Comparison of crystals of space group P2/m that contain tungsten by longitudinal speed of sound, Poisson's ratio, density and Debye temperature

For 7 crystals of space group P2/m that contain tungsten, the table gives the longitudinal speed of sound, Poisson's ratio, density and Debye temperature. These are calculated values, obtained with MACE-MPA-0 in MACE.

| crystal | longitudinal speed of sound (km/s) | Poisson's ratio | density (g/cm³) | elastic Debye temperature (K) |
|---|---|---|---|---|
| HfWTe2Se2 | 2.4 | 0.2271 | 8.283 | 160.40 |
| NbWMo2 | 6.1 | 0.3374 | 11.894 | 400.44 |
| Hf2TiWN4 | 5.8 | 0.3279 | 12.432 | 440.53 |
| TaWMo2 | 5.8 | 0.3386 | 14.115 | 376.64 |
| Ta2W2CN | 5.0 | 0.3508 | 16.183 | 339.97 |
| TaW2Mo | 5.5 | 0.3328 | 16.230 | 358.72 |
| AlAgPt2W12 | 4.8 | 0.3581 | 18.054 | 304.40 |

Looking down the table, you will see that a higher density mostly comes with a higher Poisson's ratio, although not in every case. Compare TaWMo2 with TaW2Mo. The Poisson's ratio is 0.3386 for TaWMo2 and 0.3328 for TaW2Mo, so TaWMo2 has the higher Poisson's ratio. Even so, its density is lower: 14.115 g/cm³ against 16.230 g/cm³.